Calculated band gaps of crystals of space group P2_1/m that contain oxygen

This table lists the band gaps of 10 crystals of space group P2_1/m that contain oxygen, calculated with PBEsol in Quantum ESPRESSO. The crystal structures were relaxed with PBE before these calculations. The mean atomic mass isn't a calculated result. It follows directly from the formula.

| crystal | band gap (eV) | mean atomic mass (u) |
|---|---|---|
| LaBO3 | 4.14 | 39.54 |
| LaYO3 | 3.93 | 55.16 |
| LaScO3 | 3.80 | 46.37 |
| Li2TaNbGe2O10 | 3.57 | 37.06 |
| HfTiO4 | 3.19 | 48.39 |
| Mg3ZnO4 | 3.11 | 25.29 |
| ZrTiO4 | 2.79 | 33.85 |
| WMoO6 | 0.15 | 46.97 |
| ReMoO6 | 0.00 | 47.27 |
| Ca2FeSbO6 | 0.00 | 35.38 |

On average, the band gap is 3.96 eV for the 3 crystals that contain lanthanum and 1.83 eV for the rest. There is no clear connection between the band gap and the mean atomic mass for these crystals.

PBEsol usually underestimates band gaps compared with measurements.